Calculated surface energy and mean nearest-neighbour distance of films with (100) faces

The table lists the surface energy and mean nearest-neighbour distance of 7 films with (100) faces, calculated with MACE-MPA-0 in MACE.

| crystal | crystal structure | film | surface energy (J/m²) | mean nearest-neighbour distance (Å) |
|---|---|---|---|---|
| ZrHfO4(100) | Cmmm | 6.9 Å | 0.655 | 2.0052 |
| ZrO2(100) | P4_2/nmc | 10.8 Å | 0.810 | 2.0593 |
| Sc2O3(100) | C2/m | 22.5 Å | 1.035 | 2.0501 |
| CoNiSi4(100) | C2/m | 6.2 Å | 1.306 | 2.2917 |
| TiNbSi2(100) | Immm | 3.6 Å | 1.876 | 2.5819 |
| Li2CN2(100) | I4/mmm | 7.4 Å | 0.488 | 1.5417 |
| In2O3(100) | C2/m | 12.9 Å | 0.510 | 2.0951 |

On the whole, a higher surface energy goes with a larger mean nearest-neighbour distance. Sc2O3(100) and In2O3(100) go against this tendency: Sc2O3(100) has the higher surface energy of the two (1.035 J/m² against 0.510 J/m²), yet its mean nearest-neighbour distance, 2.0501 Å, is smaller than that of In2O3(100), 2.0951 Å.